### Calculated effective electron mass, minimum direct gap, effective hole mass and volume per atom of crystals that contain boron

Below are 8 crystals that contain boron with their effective electron mass, minimum direct gap, effective hole mass and volume per atom. All values were calculated with LDA using CP2K 2026.2. LDA usually gives volumes slightly smaller than measured, so the densities come out slightly too high.

| crystal | structure | electron mass (mₑ) | minimum direct gap (eV) | hole mass (mₑ) | volume per atom (Å³) |
|---|---|---|---|---|---|
| B6P | R-3m | 0.4 | 2.47 | 0.76 | 8.5 |
| YScB2O6 | R-3 | 1.4 | 4.62 | 1.53 | 10.5 |
| BAsN2 | R3m | 0.8 | 1.30 | 1.55 | 11.8 |
| B3AsP2 | Cm | 0.3 | 1.37 | 0.35 | 11.9 |
| ScIn2BN4 | P3m1 | 0.2 | 0.84 | 0.71 | 12.7 |
| B5SbAs2P2 | Imm2 | 0.3 | 0.47 | 0.27 | 13.2 |
| Ga2B2AsN3 | Pmm2 | 0.5 | 1.42 | 1.07 | 13.5 |
| Al2GaB2As5 | Imm2 | 0.4 | 0.30 | 0.24 | 18.4 |

The volume per atom ranges from 8.5 Å³ for B6P up to 18.4 Å³ for Al2GaB2As5. Crystals with a larger minimum direct gap tend to have a smaller volume per atom. Compare Ga2B2AsN3 with BAsN2. Although the minimum direct gap of Ga2B2AsN3 is larger (1.42 eV against 1.30 eV), its volume per atom is larger, at 13.5 Å³ against 11.8 Å³. On average, the volume per atom is 13.8 Å³ for the 5 crystals that contain arsenic and 10.6 Å³ for the rest.